## Films with (10-10) faces: computed surface energy and electron affinity

The table below lists surface energy and electron affinity for 9 films with (10-10) faces, all calculated with PBE in VASP 6.6.1.

| crystal | crystal structure | film | surface energy (J/m²) | electron affinity (eV) |
|---|---|---|---|---|
| AlN(10-10) | P6_3/mmc | 11.5 Å | 1.9 | 2.91 |
| NbGaC2(10-10) | P6_3mc | 5.9 Å | 1.5 | 3.34 |
| ScInO3(10-10) | P6_3/mmc | 12.0 Å | 1.1 | 4.01 |
| Al3Ga3Sb3As2P(10-10) | P31m | 12.5 Å | 0.4 | 4.06 |
| CdPbTe2(10-10) | R-3m | 3.9 Å | 0.3 | 4.11 |
| PbSnS2(10-10) | R-3m | 7.3 Å | 0.2 | 4.19 |
| Sn2PbS3(10-10) | P-3m1 | 14.5 Å | 0.2 | 4.05 |
| HgTe(10-10) | P3_221 | 6.8 Å | 0.2 | 4.22 |
| CuCl(10-10) | wurtzite | 16.6 Å | -0.1 | 4.23 |

The surface energy is highest for AlN(10-10), at 1.9 J/m², and lowest for CuCl(10-10), at -0.1 J/m². Sorting by surface energy mostly sorts by electron affinity in reverse: crystals with a higher surface energy generally show a smaller electron affinity. CdPbTe2(10-10) and Sn2PbS3(10-10) are a case where it does not hold. CdPbTe2(10-10) has 0.3 J/m² for surface energy and Sn2PbS3(10-10) has 0.2 J/m², yet the electron affinity of CdPbTe2(10-10) is larger, at 4.11 eV against 4.05 eV. Crystals that contain lead (3 of them) average 0.2 J/m² in surface energy, compared with 0.8 J/m² for the remainder.